Computed electron affinity, ionisation energy and band gap of single layers

Here I collect 15 single layers and give their electron affinity, ionisation energy and band gap, each calculated with HSE06 using VASP 6.6.1. All structures come from an earlier relaxation with PBE+D3(BJ).

```
crystal	electron affinity (eV)	ionisation energy (eV)	band gap (eV)
MgCdCl4	3.174	8.9	5.69
CuCl	2.743	6.8	4.10
Hg6Si2O7	3.154	6.4	3.27
GaSe	3.394	6.3	2.95
Al2SeS	3.773	6.6	2.87
W3MoS8	3.708	6.2	2.46
HfTiN2Cl2	4.794	7.0	2.20
PtSe2	4.208	6.1	1.91
NbIBrO	4.213	6.1	1.88
InCuTe2	3.395	5.2	1.77
InAgI4	4.651	6.3	1.65
GaGeTe	3.768	5.4	1.59
Bi4Te3Se3	4.534	6.0	1.44
ZnPTe3	4.072	5.3	1.21
ZrHfSe4	4.933	6.0	1.06
```

A higher ionisation energy usually goes with a larger band gap here. ZrHfSe4 and InCuTe2 go against this: with 6.0 eV against 5.2 eV, ZrHfSe4 has the higher ionisation energy, while its band gap (1.06 eV) is smaller than that of InCuTe2 (1.77 eV). I find the largest band gap for MgCdCl4, 5.69 eV, and the smallest for ZrHfSe4, 1.06 eV. If I take the 3 crystals that contain chlorine, their band gaps average 4.00 eV. For the rest of the table the average is 2.00 eV.